**Calculated mean nearest-neighbour distance, band gap and ionisation energy for films with (110) faces that contain chlorine**

I ran PBE calculations in GPAW for 10 films with (110) faces that contain chlorine, and the table collects their mean nearest-neighbour distance, band gap and ionisation energy.

```
crystal        crystal structure                     film  mean nearest-neighbour distance (Å)  band gap (eV)  ionisation energy (eV)
ZnCl2(110)                 I-42d                   10.3 Å                                2.242            3.6                     7.7
LiCl(110)              rock salt                    7.2 Å                                2.378            5.2                     6.9
Li2BrCl(110)              P4/mmm                   21.4 Å                                2.593            5.4                     6.9
NaCl(110)              rock salt                    4.0 Å                                2.650            4.5                     6.6
Li5I3Cl2(110)                  –  11 Å, Cl at the surface                                2.667            2.9                     4.7
CsKSnCl6(110)              F-43m                   11.1 Å                                2.696            2.7                     7.2
RbNaICl(110)                P4mm                    6.5 Å                                2.920            4.1                     5.9
CsTlBrCl(110)               P4mm                    6.9 Å                                3.096            3.6                     5.2
CsKCl2(110)                    –   9 Å, Cs at the surface                                3.167            4.0                     5.0
KCl(110)                       –    8 Å, K at the surface                                3.284            4.1                     5.5
```

On the whole, ionisation energy falls as mean nearest-neighbour distance rises in this table, with some exceptions. One case against the trend: for KCl(110) the mean nearest-neighbour distance is 3.284 Å and the ionisation energy is 5.5 eV, for Li5I3Cl2(110) the mean nearest-neighbour distance is 2.667 Å and the ionisation energy is 4.7 eV. The larger mean nearest-neighbour distance here comes with the higher ionisation energy. With almost equal mean nearest-neighbour distances, 2.650 Å for NaCl(110) and 2.667 Å for Li5I3Cl2(110), the two still differ clearly in ionisation energy: 6.6 eV against 4.7 eV. The largest mean nearest-neighbour distance in the table belongs to KCl(110) (3.284 Å), the smallest to ZnCl2(110) (2.242 Å).